Table of formation energy and minimum direct gap for crystals of space group C2/m

None of the values in this table are measured. The formation energy and minimum direct gap of these 19 crystals of space group C2/m come from r2SCAN calculations carried out in GPAW. The mean atomic mass follows from the formula of each crystal and was not calculated.

| crystal | formation energy (eV/atom) | mean atomic mass (u) | minimum direct gap (eV) |
|---|---|---|---|
| SiGe2 | 0.012 | 57.78 | 1.328 |
| BiS2 | -0.362 | 91.03 | 1.575 |
| Pb4TeSe2S | -0.614 | 143.30 | 0.744 |
| Pb8Se5S3 | -0.674 | 134.29 | 0.605 |
| AlGaSe3 | -0.777 | 66.72 | 0.778 |
| TiZnTl2S4 | -0.916 | 81.28 | 0.617 |
| HfTiPt2S8 | -0.983 | 72.75 | 0.886 |
| TaSN | -0.994 | 75.67 | 1.876 |
| HfZnTl2S4 | -1.053 | 97.61 | 1.606 |
| ZrHfSn2S8 | -1.116 | 63.63 | 0.739 |
| Y5Al3N8 | -1.497 | 39.85 | 1.514 |
| YSc4InN6 | -1.737 | 38.97 | 1.857 |
| SiGe2SnO8 | -1.995 | 35.00 | 2.668 |
| K5Br2Cl3 | -2.174 | 46.16 | 5.277 |
| HfCd2SnO6 | -2.187 | 61.80 | 2.462 |
| Mg4ZnO5 | -2.677 | 24.26 | 4.818 |
| Hf2Al2O7 | -3.291 | 47.54 | 4.132 |
| HfTi3O8 | -3.391 | 37.51 | 2.344 |
| Zr3HfO8 | -3.720 | 48.35 | 4.205 |

The minimum direct gap runs from 0.605 eV for Pb8Se5S3 up to 5.277 eV for K5Br2Cl3. Here formation energy and minimum direct gap tend to go in opposite directions: where the formation energy is higher, the minimum direct gap is mostly smaller. BiS2 and ZrHfSn2S8 run against this: BiS2 has the higher formation energy (-0.362 eV/atom against -1.116 eV/atom), yet its minimum direct gap is larger (1.575 eV against 0.739 eV). SiGe2 and TiZnTl2S4 likewise do not follow the tendency. With 0.012 eV/atom, SiGe2 has the higher formation energy (compared with -0.916 eV/atom for TiZnTl2S4), but the minimum direct gap of SiGe2 is larger, 1.328 eV as opposed to 0.617 eV. Take K5Br2Cl3 and HfCd2SnO6. Their formation energies are close, -2.174 eV/atom and -2.187 eV/atom, while their minimum direct gaps are clearly apart, 5.277 eV and 2.462 eV.